# The mean nearest-neighbour distance and surface energy of films that contain oxygen

In the following table you will find 11 films that contain oxygen together with their mean nearest-neighbour distance and surface energy. All of these numbers were calculated with PET-MAD-S 1.6 in UPET 0.3.1.

| crystal | crystal structure | film | mean nearest-neighbour distance (Å) | surface energy (J/m²) |
|---|---|---|---|---|
| Zr2N2O(001) | Pnma | 12.6 Å | 2.1004 | 2.229 |
| LiAlO2(001) | P4_12_12 | 6.3 Å | 1.7325 | 1.792 |
| TaAlO4(010) | Pbcn | 11.3 Å | 1.8327 | 1.397 |
| MgSiO3(100) | Pnma | 4.9 Å | 1.7592 | 1.279 |
| SnSiO4(110) | I4_1/amd | 4.6 Å | 1.7290 | 1.254 |
| ZrTiO4(010) | P2_12_12 | 5.1 Å | 1.8687 | 1.180 |
| NbCoO4(110) | C2/m | 3.6 Å | 1.8452 | 0.806 |
| CuO(101) | P4_2/mmc | 7.7 Å | 1.8474 | 0.797 |
| ZnO(100) | P4_2/mnm | 5.5 Å | 1.8605 | 0.704 |
| TiWO5(100) | Pmn2_1 | 5.7 Å | 1.7729 | 0.675 |
| NaNO2(110) | Imm2 | 8.9 Å | 1.5343 | 0.171 |

As far as this table goes, the surface energy does not follow the mean nearest-neighbour distance in any recognisable way. Of all the crystals here, Zr2N2O(001) has the highest surface energy (2.229 J/m²), while NaNO2(110) has the lowest (0.171 J/m²).